Below are 9 crystals that contain tellurium with their volume per atom and longitudinal speed of sound. The values come from MACE-MPA-0 calculations run in MACE 0.3.16.

| crystal | volume per atom (Å³) | longitudinal speed of sound (km/s) |
|---|---|---|
| AlAgSnTe4 (I-4) | 34.7 | 2.8 |
| CdHgTeS (P-4m2) | 31.6 | 3.0 |
| MnCd4Te5 (Imm2) | 36.0 | 3.1 |
| Ga2Cu2Te3S (Pc) | 25.9 | 3.8 |
| MgZn5TeSe3S2 (Pm) | 24.0 | 4.2 |
| Mg4Te2SeS (P3m1) | 29.7 | 4.4 |
| Al4GeSb2Te (I-42m) | 28.6 | 4.6 |
| Mg4TeS3 (P3m1) | 25.9 | 5.1 |
| B2TeC (I-42d) | 11.9 | 7.5 |

Among these crystals, MnCd4Te5 has the largest volume per atom (36.0 Å³) and B2TeC the smallest volume per atom (11.9 Å³). There is a broad trend in the table. A higher longitudinal speed of sound tends to go with a smaller volume per atom, though not in every case. Mg4Te2SeS and Ga2Cu2Te3S go against this. Although Mg4Te2SeS has the higher longitudinal speed of sound of the two (4.4 km/s and 3.8 km/s), its volume per atom of 29.7 Å³ is larger than the 25.9 Å³ of Ga2Cu2Te3S. Al4GeSb2Te and MgZn5TeSe3S2 also go against the tendency. Al4GeSb2Te has the higher longitudinal speed of sound (4.6 km/s against 4.2 km/s), yet its volume per atom is larger than that of MgZn5TeSe3S2: 28.6 Å³ against 24.0 Å³.